Density of states near the Fermi level and defect formation energy of lithium vacancies

The table below gives the density of states near the Fermi level and defect formation energy of 13 lithium vacancies. I calculated all values with PBEsol in GPAW.

```
crystal     crystal structure                                                                defect  DOS within 0.4 eV of the Fermi level (states/eV per atom)  defect formation energy (eV)
Li2Ga                    Cmcm                           Li vacancy (14-fold site), cell of 35 atoms                                                      0.264                         0.304
Li7Sn2                   Cmmm                            Li vacancy (site 1 of 6), cell of 35 atoms                                                      0.183                         0.292
LiGa2Pd               Heusler                                          Li vacancy, cell of 31 atoms                                                      0.248                         0.539
LiC6                   P6/mmm  Li vacancy, −3% biaxial strain in the (0001) plane, cell of 41 atoms                                                      0.160                        −0.002
Li7Mg                   P-6m2                            Li vacancy (site 3 of 3), cell of 47 atoms                                                      0.457                         0.735
Li2CdGe2Sn                R3m                           Li vacancy (10-fold site), cell of 23 atoms                                                      0.188                         1.127
LiHg2Bi               Heusler                                          Li vacancy, cell of 31 atoms                                                      0.340                         1.081
Li11Mg                  P-6m2                            Li vacancy (site 2 of 6), cell of 47 atoms                                                      0.460                         0.505
Li2AlAg                 F-43m                  Li vacancy (next to 4 Ag and 4 Li), cell of 31 atoms                                                      0.340                         1.339
Li3GaIn                   R3m            Li vacancy (next to 3 Ga, 4 In and 7 Li), cell of 34 atoms                                                      0.218                         0.906
Li5Tl2                   R-3m                            Li vacancy (site 1 of 3), cell of 27 atoms                                                      0.356                         0.832
Li2GaRh                 F-43m                  Li vacancy (next to 4 Li and 4 Rh), cell of 31 atoms                                                      0.329                         1.184
Li                       R-3m   Li vacancy, +2% biaxial strain in the (111) plane, cell of 35 atoms                                                      0.470                         0.639
```

No clear trend links the defect formation energies in the table to the densities of states near the Fermi level. Among these crystals, the defect formation energy reaches its maximum of 1.339 eV for the Li vacancy in Li2AlAg and its minimum of −0.002 eV for the Li vacancy in LiC6.